## Crystals that contain nickel: volume per atom and density of states near the Fermi level

The table below lists the volume per atom and density of states near the Fermi level of 12 crystals that contain nickel, and every value in it was calculated with PBE in SIESTA 5.4.2.

```
crystal	structure	volume per atom (Å³)	DOS within 0.2 eV of the Fermi level (states/eV per atom)
CoNiSi4	R-3m	13.2	0.19
La2ZnNiSb4	P-4m2	25.4	0.35
NiPt5SiGe3	Amm2	16.0	0.42
InNiCu2	F-43m	13.9	0.43
Al4CoNi3	Pm	12.3	0.44
Al3CoNiPt	P4mm	12.8	0.52
HfNi2Si2	I4/mmm	13.7	0.54
SrGaNi2Si	I4mm	17.7	0.62
NbNiPt	Imm2	14.7	0.73
NiPtAs	P4/nmm	14.8	0.74
MnNi2Pt	Pmm2	12.9	0.92
Ni3PtMo4	P4/mmm	13.8	0.93
```

The density of states near the Fermi level and the volume per atom do not seem to follow each other in any clear way for the crystals listed. Averaged over the 3 crystals that contain cobalt, the volume per atom is 12.8 Å³. For all the other crystals, the average is 15.9 Å³.